**Calculated values: formation energy and net spin moment per atom of crystals that contain niobium**

The following 11 crystals that contain niobium are shown with formation energy and net spin moment per atom. The calculations used PBEsol and were run in GPAW. The mean atomic mass is not a calculated result. It follows from the formula.

| crystal | mean atomic mass (u) | formation energy (eV/atom) | net moment per atom (μB) |
|---|---|---|---|
| HfTiNbVO8 (Pm) | 41.52 | -2.891 | 0.167 |
| NbFeO4 (Cmmm) | 35.46 | -2.049 | 0.810 |
| TiNbV2O8 (Immm) | 30.89 | -2.631 | 0.249 |
| Nb7Fe6 (R-3m) | 75.80 | -0.146 | 0.453 |
| NbV3O8 (Pmmm) | 31.14 | -2.440 | 0.312 |
| NbCoCu (Imma) | 71.80 | -0.011 | 0.094 |
| TiNbO4 (Pnc2) | 34.13 | -2.844 | 0.160 |
| NbCo2 (P6_3/mmc) | 70.26 | -0.203 | 0.267 |
| Ta2NbVSe8 (Pmmm) | 94.79 | -0.609 | 0.092 |
| TaNbCo4 (R-3m) | 84.93 | -0.231 | 0.125 |
| ZrTi2NbO8 (I-4m2) | 33.99 | -2.928 | 0.061 |

Of these crystals, NbFeO4 has the largest net spin moment per atom, at 0.810 μB. ZrTi2NbO8 has the smallest net spin moment per atom, at 0.061 μB. The net spin moment per atom does not follow the mean atomic mass in any clear way.